Computed elastic constant C11, Poisson's ratio and transverse speed of sound of crystals that contain strontium

Calculations with MACE-MPA-0+D3(BJ) in MACE gave the elastic constant C11, Poisson's ratio and transverse speed of sound for 17 crystals that contain strontium, which are tabulated below.

| crystal | C11 (GPa) | Poisson's ratio | transverse speed of sound (km/s) |
|---|---|---|---|
| Sr6SnPbO2 (P4/mmm) | 93.02 | 0.1864 | 2.7 |
| SrCa2Te3 (P-3m1) | 70.59 | 0.2250 | 2.4 |
| Sr4Sb2O (I4/mmm) | 91.22 | 0.2324 | 2.4 |
| SrTiO3 (cubic perovskite) | 332.53 | 0.2397 | 4.7 |
| BaSrTi2O6 (Fm-3m) | 318.37 | 0.2405 | 4.5 |
| Sr2SiO4 (I4/mmm) | 227.15 | 0.2416 | 4.1 |
| BaSr2Ti3O9 (P-3m1) | 335.01 | 0.2417 | 4.6 |
| Sr2ScNbO6 (Fm-3m) | 300.22 | 0.2524 | 4.2 |
| BaSr2ZrTi2O9 (P-3m1) | 304.37 | 0.2549 | 4.3 |
| SrZrO3 (cubic perovskite) | 331.72 | 0.2640 | 4.2 |
| Sr2HfPbO6 (P4/m) | 211.88 | 0.2645 | 3.2 |
| Sr2SiGeN4 (I-4) | 303.70 | 0.2720 | 3.8 |
| Sr2TiPbO6 (Fm-3m) | 267.62 | 0.2835 | 3.4 |
| Sr2YFeO6 (Fm-3m) | 223.60 | 0.2906 | 3.4 |
| Sr2ZrPdO6 (Fm-3m) | 283.36 | 0.2985 | 3.4 |
| SrMgFeH6 (F-43m) | 135.67 | 0.3146 | 2.8 |
| SrTi2B2O7 (R32) | 92.80 | 0.4177 | 2.2 |

The calculations placed SrTiO3 at the top of the range in transverse speed of sound, with 4.7 km/s, and SrTi2B2O7 at the bottom, with 2.2 km/s. A higher transverse speed of sound was, as a rule, accompanied by a higher elastic constant C11. One deviation concerned Sr2SiO4 and Sr2ZrPdO6. Although Sr2SiO4 had the higher transverse speed of sound, with 4.1 km/s against 3.4 km/s, its elastic constant C11 (227.15 GPa) was lower than that of Sr2ZrPdO6 (283.36 GPa).

The calculations did not show that all of the crystals can be prepared. Some of them exist only on paper.